Table of lattice parameter c, volume per atom, density of states near the Fermi level and density for crystals with the hcp structure

The table lists lattice parameter c, volume per atom, density of states near the Fermi level and density for 11 crystals with the hcp structure. All values were calculated at the WC level with Quantum ESPRESSO 7.5.

| crystal | c (Å) | volume per atom (Å³) | DOS within 0.2 eV of the Fermi level (states/eV per atom) | density (g/cm³) |
|---|---|---|---|---|
| Sn | 5.2962 | 26.23 | 0.52 | 7.51 |
| Zr | 5.1252 | 22.53 | 1.03 | 6.72 |
| Cd | 5.6424 | 21.11 | 0.22 | 8.84 |
| Ti | 4.5911 | 16.75 | 1.06 | 4.75 |
| Ag | 4.7293 | 16.71 | 0.28 | 10.72 |
| Re | 4.4531 | 14.66 | 0.79 | 21.09 |
| Tc | 4.3658 | 14.09 | 0.98 | 11.54 |
| Ru | 4.2575 | 13.44 | 0.80 | 12.48 |
| Co | 3.9720 | 10.42 | 0.85 | 9.39 |
| Ni | 4.0152 | 10.39 | 1.99 | 9.38 |
| Be | 3.5669 | 7.91 | 0.06 | 1.89 |

Of all entries, Cd has the largest lattice parameter c, at 5.6424 Å, and Be the smallest, at 3.5669 Å. Crystals with a larger volume per atom tend to have a larger lattice parameter c. Sn and Cd do not follow this tendency. The volume per atom of Sn is larger (26.23 Å³ vs. 21.11 Å³), yet its lattice parameter c is smaller than that of Cd (5.2962 Å vs. 5.6424 Å).